Crystals that contain chromium: calculated volume per atom, density and formation energy

This table holds the volume per atom, density and formation energy that I calculated for 13 crystals that contain chromium. The calculations were done with PBEsol in the unnamed plane-wave code.

```
crystal            volume per atom (Å³)  density (g/cm³)  formation energy (eV/atom)
TiCrC2 (R-3m)                     8.934            5.756                       -0.45
Cr2WP3 (P-6m2)                   12.721            8.284                       -0.57
Ta4Cr3RuN4 (I4mm)                11.078           12.952                       -0.84
MnCrAs2 (Pnnm)                   15.029            7.093                       -0.19
HfCr2 (P6_3/mmc)                 14.345           10.900                       -0.09
CrW3O12 (Pmm2)                   13.474            6.128                       -2.01
NbCr2 (P6_3/mmc)                 13.536            8.052                       -0.02
Nb8Cr (I4/mmm)                   16.827            8.720                        0.04
CrRh10W (Cm)                     13.477           12.987                       -0.11
MnCr2O4 (spinel)                 10.435            5.068                       -1.82
Ta8Cr (I4/mmm)                   16.975           16.299                        0.03
MnCrB4 (Pmmm)                     7.346            5.658                       -0.34
Ta3NbCr8 (P3m1)                  13.477           10.799                       -0.08
```

Of all the crystals, Ta8Cr has the largest volume per atom, at 16.975 Å³, and MnCrB4 has the smallest, at 7.346 Å³. Crystals with a larger volume per atom mostly have a higher formation energy as well. An exception is CrW3O12: its volume per atom (13.474 Å³) is larger than that of MnCrB4 (7.346 Å³), yet its formation energy (-2.01 eV/atom) is lower than that of MnCrB4 (-0.34 eV/atom). I separated the 3 crystals that contain manganese from the rest. Their mean volume per atom is 10.937 Å³, that of the rest 13.484 Å³.